The table lists the mean nearest-neighbour distance and band gap of 13 crystals of space group R32. All values were calculated with PBE in the unnamed plane-wave code.

```
crystal,mean nearest-neighbour distance (Å),band gap (eV)
PbGeO3,2.060,1.01
SrGeSe3,2.713,0.00
Zr3Te2S,2.816,0.00
Ta2NbN3,2.230,0.00
NbInO3,2.106,0.00
KBe2BO3F2,1.611,6.01
Sr3YSi8,2.647,0.00
ScGa3O6,1.977,2.83
Sr3CaSi8,2.663,0.00
ScBiO3,2.182,2.18
YScAl2O6,1.949,4.04
LaTi2BiO6,2.103,0.00
Zn5Sn,2.675,0.00
```

Ordering the crystals by rising band gap puts them roughly in order of falling mean nearest-neighbour distance. ScBiO3 and LaTi2BiO6 run the other way. The band gap of ScBiO3, at 2.18 eV, is larger than the 0.00 eV of LaTi2BiO6, yet the mean nearest-neighbour distance of ScBiO3 is larger, at 2.182 Å against 2.103 Å. By mean nearest-neighbour distance, Zr3Te2S comes out on top with 2.816 Å and KBe2BO3F2 at the bottom with 1.611 Å.